Using SevenNet-0 as implemented in SevenNet, the volume per atom and formation energy were calculated for 11 crystals that contain bismuth. The results are shown below. Unlike the other columns, the mean atomic mass comes straight from the formula and not from the calculations.

```
crystal        structure  volume per atom (Å³)  mean atomic mass (u)  formation energy (eV/atom)
In3Ni8Bi           P-6m2                  14.5                    85                       0.011
BiSb                 R3m                  34.1                   165                      -0.002
SrFe2Bi2          I4/mmm                  24.1                   123                      -0.043
PtBi2               P31m                  27.3                   204                      -0.241
Ba3SrBiSb           Imm2                  43.7                   138                      -0.920
Y4NbBi2SbSe14       C2/m                  28.5                    95                      -0.957
LaIn4Bi3O12           Pm                  14.3                    71                      -1.691
BaBiO3               R-3                  17.2                    79                      -1.866
BiPO4             P2_1/c                  12.8                    51                      -1.983
Sr2Ti2Bi2OF2      I4/mmm                  20.8                    83                      -2.124
K2BiSbF12           Cmmm                  18.3                    40                      -2.362
```

On the whole, a higher mean atomic mass goes with a larger volume per atom in this table. A case that runs against it is In3Ni8Bi, whose mean atomic mass of 85 u exceeds the 40 u of K2BiSbF12, while its volume per atom of 14.5 Å³ is smaller than the value for K2BiSbF12, 18.3 Å³. In this set, no crystal has a volume per atom above that of Ba3SrBiSb (43.7 Å³), and none has one below that of BiPO4 (12.8 Å³). The 4 crystals that contain antimony have a mean volume per atom of 31.2 Å³. The others have a mean of 18.7 Å³.